**Calculated work function and density of states near the Fermi level across films that contain tungsten**

We compute the work function and density of states near the Fermi level of 10 films that contain tungsten with LDA, using GPAW, and collect the results in the table. Before these calculations, we relax the crystal structures with r2SCAN.

| crystal | crystal structure | film | work function (eV) | DOS within 0.2 eV of the Fermi level (states/eV per atom) |
|---|---|---|---|---|
| W6Mo(110) | C2/m | 8.7 Å | 4.824 | 0.809 |
| VW3(010) | Cmmm | 11.1 Å | 5.046 | 0.789 |
| VWSi4(110) | C2/m | 5.9 Å | 5.076 | 0.651 |
| CoWP(001) | Pnma | 6.7 Å | 4.551 | 0.632 |
| YWO4(010) | Cmmm | 10.3 Å | 4.274 | 0.504 |
| WSi2(110) | I4/mmm | 11.3 Å | 4.576 | 0.486 |
| W6C5(110) | C2/m | 13.1 Å | 4.611 | 0.407 |
| WGe2(101) | I4/mmm | 15.3 Å | 5.032 | 0.405 |
| WSiC2(11-20) | R3m | 9.3 Å | 4.869 | 0.402 |
| WB2(10-10) | P6_3/mmc | 7.6 Å | 4.673 | 0.296 |

In this table, the density of states near the Fermi level and the work function show no clear relation. Of all entries, VWSi4(110) has the largest work function, at 5.076 eV, and YWO4(010) has the smallest, at 4.274 eV.